# Calculated lattice parameter a and formation energy of crystals of space group P4/nbm

This table collects calculated lattice parameter a and formation energy for 8 crystals of space group P4/nbm, obtained with r2SCAN in the unnamed code. The mean atomic mass follows from the chemical formula alone.

| crystal | a (Å) | mean atomic mass (u) | formation energy (eV/atom) |
|---|---|---|---|
| Ta4BC | 5.67 | 124.4 | −0.3929 |
| SrAlGaSe4 | 7.81 | 71.5 | −1.3529 |
| NiPdB | 5.19 | 58.6 | −0.1333 |
| BiVO4 | 5.61 | 54.0 | −2.0614 |
| SrAlGaS4 | 7.49 | 44.7 | −1.5438 |
| YNbO4 | 5.36 | 41.0 | −3.4616 |
| ZrGeO4 | 5.14 | 38.0 | −2.7633 |
| ZrSiO4 | 5.09 | 30.6 | −3.2936 |

Crystals with a higher mean atomic mass tend to have a higher formation energy. An exception appears when Ta4BC is compared with NiPdB. With a mean atomic mass of 124.4 u against 58.6 u, Ta4BC has the higher mean atomic mass, while its formation energy (−0.3929 eV/atom) is lower than that of NiPdB (−0.1333 eV/atom). The values of formation energy span from −0.1333 eV/atom for NiPdB down to −3.4616 eV/atom for YNbO4.